The values in the table are computed ones: the distance to the site's neighbours and change in volume per atom of 7 point defects in crystals that contain hafnium, from HSE06 runs in the unnamed code.

| crystal | crystal structure | defect | mean distance to neighbours (Å) | change in volume (%) |
|---|---|---|---|---|
| ZrHfV4 | F-43m | Na-doped, cell of 24 atoms | 3.2316 | 3.85 |
| HfO2 | P2_1/c | Ce-doped, cell of 24 atoms | 2.2580 | 2.93 |
| HfSiC2 | P-4m2 | B-doped, cell of 32 atoms | 2.1599 | 0.92 |
| Hf2TiN3 | P2_1/m | 25% Zr | 2.2643 | 0.35 |
| ZrHfN2 | P-6m2 | Ta-doped, cell of 36 atoms | 2.2243 | -0.76 |
| HfCu2P2 | P-3m1 | Ta-doped, cell of 30 atoms | 2.6036 | -1.06 |
| HfFe2 | cubic Laves | 25% Ta | 2.9746 | -1.44 |

Knowing the change in volume per atom of a crystal in this table tells you little about its distance to the site's neighbours. Among these crystals, HfFe2 with 25% Ta has the smallest change in volume per atom, -1.44 %, while Na-doped ZrHfV4 has the largest change in volume per atom, 3.85 %.